Overview of formation energy and mean nearest-neighbour distance in crystals of three elements

This page collects the formation energy and mean nearest-neighbour distance of 9 crystals of three elements, as calculated with PBEsol in VASP 6.6.1.

```
crystal	structure	formation energy (eV/atom)	mean nearest-neighbour distance (Å)
LiCu2H6	P321	0.1269	1.70
MgHgSb	half-Heusler	-0.0350	2.95
Hf2VN3	P-3m1	-1.6669	2.17
Au2BiS3	P2_1/c	-0.1644	2.36
RbB3C5	Amm2	0.1594	1.64
Ti4CuAg	P4/mmm	-0.1010	2.74
MgCuO2	Pmc2_1	-1.5165	1.95
MgTc4O8	R-3m	-1.5653	2.04
BaGeF6	R-3m	-3.1291	1.94
```

In this set, BaGeF6 has the lowest formation energy, at −3.1291 eV/atom, and RbB3C5 the highest formation energy, at 0.1594 eV/atom. The table shows no clear relationship between the mean nearest-neighbour distance and the formation energy. The mean nearest-neighbour distance of MgCuO2 and of BaGeF6 is nearly identical, at 1.95 Å and 1.94 Å, yet the formation energy is −1.5165 eV/atom for MgCuO2 and −3.1291 eV/atom for BaGeF6.